Calculated density and volume per atom of crystals that contain silver

Using GPAW 26.7.0 with PBEsol, we computed the density and volume per atom for a set of 14 crystals that contain silver, listed in the table that follows. Unlike the other columns, the mean atomic mass is taken straight from the formula.

| crystal | structure | mean atomic mass (u) | density (g/cm³) | volume per atom (Å³) |
|---|---|---|---|---|
| InAgAu2 | P-6m2 | 154.2 | 12.087 | 21.18 |
| CuAgHgSnTe4 | C2 | 125.1 | 6.694 | 31.04 |
| InAg | R-3m | 111.3 | 9.249 | 19.99 |
| Ni2AgAuPd2Sn2 | P3m1 | 109.1 | 10.160 | 17.82 |
| AgMo7 | Im-3m | 97.4 | 10.477 | 15.44 |
| TaAlCuAg | P4mm | 94.8 | 10.498 | 15.00 |
| InAgSeS | R3m | 83.4 | 6.806 | 20.35 |
| CoAg | R-3m | 83.4 | 10.058 | 13.77 |
| Ag2BrCl | P3m1 | 82.8 | 5.047 | 27.24 |
| AlAg2BSe4 | I-4 | 71.2 | 5.541 | 21.33 |
| CuAgS | Cmcm | 67.8 | 6.345 | 17.75 |
| AlAg | I4_1/amd | 67.4 | 6.879 | 16.28 |
| YAl3Ag2 | P6/mmm | 64.3 | 5.718 | 18.66 |
| Rb2AgSbCl6 | Fm-3m | 61.3 | 3.518 | 28.94 |

As a rule, though not without exceptions, a crystal with a higher mean atomic mass in this table also has a higher density. Compare CuAgHgSnTe4 with TaAlCuAg: the mean atomic mass is higher for CuAgHgSnTe4 (125.1 u against 94.8 u), while the density is lower (6.694 g/cm³ against 10.498 g/cm³).

For CuAgHgSnTe4 the atoms are heavier than for TaAlCuAg, yet the density is lower. The larger volume per atom explains this: 31.04 Å³ for CuAgHgSnTe4 against 15.00 Å³ for TaAlCuAg. Take CoAg and Ag2BrCl. Their mean atomic mass is almost the same, 83.4 u and 82.8 u, but the density comes out clearly different, 10.058 g/cm³ and 5.047 g/cm³. The highest density belongs to InAgAu2 and the lowest density to Rb2AgSbCl6, with 12.087 g/cm³ and 3.518 g/cm³ respectively.

Whether all of these crystals can be made is not something calculations of this kind can answer. Some exist only on paper.